### Crystals that contain zirconium: elastic constant C13, elastic constant C33 and longitudinal speed of sound

The table below lists the elastic constant C13, elastic constant C33 and longitudinal speed of sound of 15 crystals that contain zirconium, calculated with SevenNet-0 in SevenNet.

```
crystal     structure  C13 (GPa)  C33 (GPa)  longitudinal speed of sound (km/s)
ZrTiVN3          I4mm        136        364                               7.817
ZrVN2           P-6m2        189        529                               7.619
ZrHfAl4C5         R3m         74        311                               7.481
Zr3Nb2N5         R-3m        247        363                               7.319
NaLaZr2O6      P4/mmm        107        310                               7.082
Zr2HfN3        I4/mmm        167        465                               6.581
Ba2ZrTiO6        P4mm         81        180                               6.368
Zr2SN            R-3m        124        244                               6.148
Zr4Hf2B5C        P3m1        126        240                               6.074
ZrHfSeC           R3m        100        300                               5.129
ZrHf2CN           R3m        126        252                               4.906
ZrHfMoN3         P3m1        166        234                               4.796
BaZrO2            R3m         50        114                               4.716
Zr2HfTiSe8      P-4m2         74        141                               4.429
Zr3Au4            R-3        118        170                               3.593
```

Sorting the table by longitudinal speed of sound shows the elastic constant C33 changing in the same direction in most cases, if not in all. Among the crystals that break the pattern are Ba2ZrTiO6 and ZrHf2CN, where a higher longitudinal speed of sound for Ba2ZrTiO6 (6.368 km/s against 4.906 km/s) goes with a lower elastic constant C33 (180 GPa against 252 GPa). With a longitudinal speed of sound of 7.619 km/s for ZrVN2 and 7.481 km/s for ZrHfAl4C5, the two are close in this respect, whereas the elastic constant C33 is 529 GPa for ZrVN2 and 311 GPa for ZrHfAl4C5. At 7.817 km/s, the longitudinal speed of sound of ZrTiVN3 is the highest listed, whereas that of Zr3Au4, at 3.593 km/s, is the lowest.